## Films that contain iron compared by density of states near the Fermi level and net spin moment per atom

Using FLEUR and the WC method, we computed the density of states near the Fermi level and net spin moment per atom for 8 films that contain iron, and the table gathers them in one place. Before these calculations, each structure was relaxed with another method, PBEsol.

```
crystal        crystal structure                     film  DOS within 0.2 eV of the Fermi level (states/eV per atom)  net moment per atom (μB)
FeNiB(110)                  Fmmm                    7.1 Å                                                       0.82                     0.700
Fe2O3(10-11)                R-3c                    7.8 Å                                                       0.62                     0.784
Fe2NiCu3(010)                  –  11 Å, Fe at the surface                                                       0.83                     1.013
FeNiPd(010)                 Imm2                    8.8 Å                                                       1.06                     1.318
Fe2NiPt(110)                Pmmm                    6.4 Å                                                       0.85                     1.687
FeNi(110)                 P4/mmm                    5.2 Å                                                       1.03                     1.765
Fe5Ni2(100)                 C2/m                   12.2 Å                                                       1.13                     1.923
Fe3Ni(010)                  Cmmm                    5.8 Å                                                       0.93                     2.170
```

No crystal here exceeds Fe3Ni(010) in net spin moment per atom, which reaches 2.170 μB, and none falls below FeNiB(110), at 0.700 μB. Crystals with a higher density of states near the Fermi level tend to have a larger net spin moment per atom as well. Compare FeNiPd(010) and Fe3Ni(010): the density of states near the Fermi level is higher for FeNiPd(010) (1.06 states/eV per atom, against 0.93 states/eV per atom), while the net spin moment per atom is smaller (1.318 μB, against 2.170 μB).